## Crystals of space group Pmm2: density, volume per atom and formation energy

The density, volume per atom and formation energy in this table come from r2SCAN calculations in VASP and cover 10 crystals of space group Pmm2. The mean atomic mass needs no calculation and follows directly from each formula.

| crystal | density (g/cm³) | volume per atom (Å³) | mean atomic mass (u) | formation energy (eV/atom) |
|---|---|---|---|---|
| Ta5NbN6 | 13.8 | 10.8 | 90.1 | −1.357 |
| Al4NiCuRhRu | 7.0 | 12.8 | 54.3 | −0.728 |
| CoNiPtSi3 | 8.1 | 13.5 | 66.2 | −0.309 |
| RhIr | 17.5 | 14.0 | 147.6 | −0.023 |
| TiMoSi2 | 5.7 | 14.5 | 50.0 | −0.360 |
| Ni3CuAg2Sn2 | 9.7 | 14.8 | 86.6 | 0.026 |
| HfTi6TaSi8 | 6.0 | 15.0 | 54.5 | −0.467 |
| Na4P3C4N | 1.7 | 20.1 | 20.6 | 0.300 |
| InBSbAs | 5.8 | 23.1 | 80.6 | 0.243 |
| Si3Sn4Pb | 5.4 | 29.6 | 95.8 | 0.198 |

As a rule, the higher the formation energy, the larger the volume per atom, although the trend is not strict. One exception is RhIr: its formation energy is higher than that of HfTi6TaSi8 (−0.023 eV/atom against −0.467 eV/atom), yet its volume per atom is smaller (14.0 Å³ against 15.0 Å³). Na4P3C4N and Si3Sn4Pb likewise do not fit. Of the two, Na4P3C4N has the higher formation energy, 0.300 eV/atom as opposed to 0.198 eV/atom, yet I get a volume per atom of 20.1 Å³ for Na4P3C4N, which is smaller than the 29.6 Å³ of Si3Sn4Pb. Volume per atom ranges from 10.8 Å³ for Ta5NbN6 up to 29.6 Å³ for Si3Sn4Pb.